Computed minimum direct gaps for a set of crystals of space group Cm

For 8 crystals of space group Cm, the minimum direct gaps were calculated with LDA, using GPAW. The results are gathered in the table below. These calculations start from structures that had been relaxed with PBE, not with the method used for the values themselves. Unlike the other columns, the mean atomic mass does not come from the calculations but from the formula of each crystal.

| crystal | minimum direct gap (eV) | mean atomic mass (u) |
|---|---|---|
| Zr2HfGeO8 | 3.586 | 46.8 |
| YAl2N3 | 2.503 | 30.8 |
| HfGeSn2O8 | 2.032 | 51.4 |
| AlBi3O6 | 1.751 | 75.0 |
| Sc2Ga3InN6 | 1.250 | 41.5 |
| Sc2In3BN6 | 1.001 | 44.1 |
| YSc3Al2N6 | 0.653 | 30.1 |
| AlGa3As3P | 0.558 | 61.5 |

Knowing the minimum direct gap of a crystal here tells us little about its mean atomic mass.